This table holds calculated electron affinity, surface energy, mean nearest-neighbour distance and minimum direct gap for 10 films that contain gallium, obtained with LDA in VASP.

\begin{tabular}{lrrrrrr}
\hline
crystal & crystal structure & film & electron affinity (eV) & surface energy (J/m²) & mean nearest-neighbour distance (Å) & minimum direct gap (eV) \\
\hline
GaAlN2(11-20) & P3m1 & 7.8 Å & 3.7 & 2.34 & 1.85 & 2.2 \\
AlGaO3(001) & C2/m & 5.5 Å & 5.2 & 2.11 & 1.89 & 2.4 \\
Sc3Ga2N5(100) & C2/m & 13.9 Å & 4.1 & 1.85 & 2.06 & 1.1 \\
GaInO3(0001) & R-3 & 18.6 Å & 4.6 & 1.40 & 1.97 & 1.8 \\
Ga2O3(100) & C2/m & 5.9 Å & 5.0 & 0.71 & 1.85 & 2.4 \\
GaAl3As4(010) & Cm & 4.0 Å & 4.0 & 0.71 & 2.38 & 1.9 \\
GaSb(110) & zinc blende & 8.6 Å & 4.2 & 0.65 & 2.61 & 1.0 \\
GaAs(10-10) & wurtzite & 3.4 Å & 3.7 & 0.59 & 2.38 & 1.9 \\
GaInSb2(11-20) & R3m & 4.4 Å & 4.0 & 0.48 & 2.63 & 1.3 \\
GaTlSe2(100) & I4/mcm & 15.6 Å & 5.2 & 0.28 & 2.60 & 0.4 \\
\hline
\end{tabular}

A close match in mean nearest-neighbour distance between GaInSb2(11-20) and GaTlSe2(100), 2.63 Å and 2.60 Å, did not carry over to the minimum direct gap, which was 1.3 eV and 0.4 eV. A larger mean nearest-neighbour distance tended to go with a smaller minimum direct gap. This did not hold for GaInSb2(11-20) and GaTlSe2(100). GaInSb2(11-20) had a larger mean nearest-neighbour distance (2.63 Å, against 2.60 Å for GaTlSe2(100)), and yet its minimum direct gap was larger: 1.3 eV against 0.4 eV. Across the table, the 3 crystals that contain oxygen had a mean minimum direct gap of 2.2 eV, and the others one of 1.4 eV.